# Results for sheets that contain sulfur: mean nearest-neighbour distance and density of states near the Fermi level

This brief records the mean nearest-neighbour distance and density of states near the Fermi level calculated for 10 sheets that contain sulfur. All values came from PBE+D3(BJ) calculations run in GPAW.

| crystal | form | mean nearest-neighbour distance (Å) | DOS within 0.2 eV of the Fermi level (states/eV per atom) |
|---|---|---|---|
| ZnAl2S4 | turned 180°, S over Al | 2.2807 | 0.1 |
| VWS4 | 2 layers | 2.3622 | 0.5 |
| TiSeS | 3 layers | 2.4536 | 0.2 |
| LiTa2S4 | single layer | 2.4744 | 0.4 |
| HfNb3S8 | single layer | 2.4828 | 0.4 |
| Pt2TeSeS2 | 3 layers | 2.4958 | 0.2 |
| NbSeS | parallel, Se over a hollow | 2.5075 | 0.9 |
| HfTeS | turned 180°, S over S | 2.6533 | 0.2 |
| Sn2TeSeS2 | single layer | 2.6658 | 0.2 |
| Hf3Te3Se2S | single layer | 2.6943 | 0.2 |

No clear relation between the mean nearest-neighbour distance and the density of states near the Fermi level appeared in this table. Of all entries, Hf3Te3Se2S gave the largest mean nearest-neighbour distance (2.6943 Å) and ZnAl2S4 the smallest (2.2807 Å). With an almost equal mean nearest-neighbour distance, at 2.4958 Å and 2.5075 Å, Pt2TeSeS2 and NbSeS still differed in the density of states near the Fermi level, at 0.2 states/eV per atom and 0.9 states/eV per atom.